Each row is one of 9 crystals that contain tungsten. The density, volume per atom and density of states near the Fermi level come from calculations with SOGGA. The program was VASP.

```json
[
  {"crystal": "Ta3W", "structure": "Fm-3m", "density (g/cm³)": 17.8, "volume per atom (Å³)": 17.0, "DOS within 0.2 eV of the Fermi level (states/eV per atom)": 1.00},
  {"crystal": "Nb3W", "structure": "Fm-3m", "density (g/cm³)": 11.4, "volume per atom (Å³)": 16.8, "DOS within 0.2 eV of the Fermi level (states/eV per atom)": 1.05},
  {"crystal": "Pt2WMo", "structure": "P4/mmm", "density (g/cm³)": 18.7, "volume per atom (Å³)": 14.9, "DOS within 0.2 eV of the Fermi level (states/eV per atom)": 0.83},
  {"crystal": "Ru2WMo", "structure": "P4/mmm", "density (g/cm³)": 13.9, "volume per atom (Å³)": 14.4, "DOS within 0.2 eV of the Fermi level (states/eV per atom)": 1.00},
  {"crystal": "Rh2WMo", "structure": "P4/mmm", "density (g/cm³)": 14.1, "volume per atom (Å³)": 14.3, "DOS within 0.2 eV of the Fermi level (states/eV per atom)": 0.47},
  {"crystal": "Pt3Ru3W2", "structure": "P-6m2", "density (g/cm³)": 18.3, "volume per atom (Å³)": 14.2, "DOS within 0.2 eV of the Fermi level (states/eV per atom)": 0.63},
  {"crystal": "Nb5Co4W", "structure": "P4/mmm", "density (g/cm³)": 10.3, "volume per atom (Å³)": 14.2, "DOS within 0.2 eV of the Fermi level (states/eV per atom)": 1.11},
  {"crystal": "Ir3Ru3W2", "structure": "P-6m2", "density (g/cm³)": 18.6, "volume per atom (Å³)": 14.0, "DOS within 0.2 eV of the Fermi level (states/eV per atom)": 0.50},
  {"crystal": "V3W", "structure": "Fm-3m", "density (g/cm³)": 10.3, "volume per atom (Å³)": 13.6, "DOS within 0.2 eV of the Fermi level (states/eV per atom)": 1.34}
]
```

V3W has the highest density of states near the Fermi level in the table, at 1.34 states/eV per atom. Rh2WMo has the lowest density of states near the Fermi level, at 0.47 states/eV per atom. On the whole, a crystal with a higher density of states near the Fermi level has a lower density. This is a tendency, not a law. Pt2WMo and Rh2WMo break the pattern. With 0.83 states/eV per atom against 0.47 states/eV per atom, Pt2WMo has the higher density of states near the Fermi level. Its density of 18.7 g/cm³ is higher than the 14.1 g/cm³ of Rh2WMo. Going down a group gives a clean trend here: V3W 1.34 states/eV per atom, Nb3W 1.05 states/eV per atom, Ta3W 1.00 states/eV per atom. The density of states near the Fermi level decreases each time.